We report the band gap, lattice parameter b, lattice parameter a and density of 6 crystals of space group Imma that contain zinc, calculated at the PBE level with SIESTA.

| crystal | band gap (eV) | b (Å) | a (Å) | density (g/cm³) |
|---|---|---|---|---|
| ZrVZn | 0.0 | 5.38 | 4.884 | 6.85 |
| MgZnSiO4 | 3.0 | 5.85 | 5.774 | 4.36 |
| ZnNi2O4 | 0.0 | 5.87 | 5.820 | 5.75 |
| ZnAlGaO4 | 3.0 | 5.93 | 5.847 | 5.18 |
| MgZnSnO4 | 0.8 | 6.21 | 6.184 | 5.38 |
| InGaZnO4 | 1.5 | 6.30 | 6.156 | 6.12 |

- On the whole, the data show a positive tendency, with a larger lattice parameter b mostly found alongside a larger lattice parameter a.
- Comparing MgZnSnO4 with InGaZnO4 illustrates a departure from the trend. With a lattice parameter a of 6.184 Å against 6.156 Å, MgZnSnO4 might be expected to follow the pattern, yet its lattice parameter b of 6.21 Å is smaller than the 6.30 Å found for InGaZnO4.
- Of the crystals considered, MgZnSnO4 has the largest lattice parameter a, at 6.184 Å, whereas ZrVZn has the smallest, at 4.884 Å.

Band gaps from PBE are usually underestimated in comparison with measurement.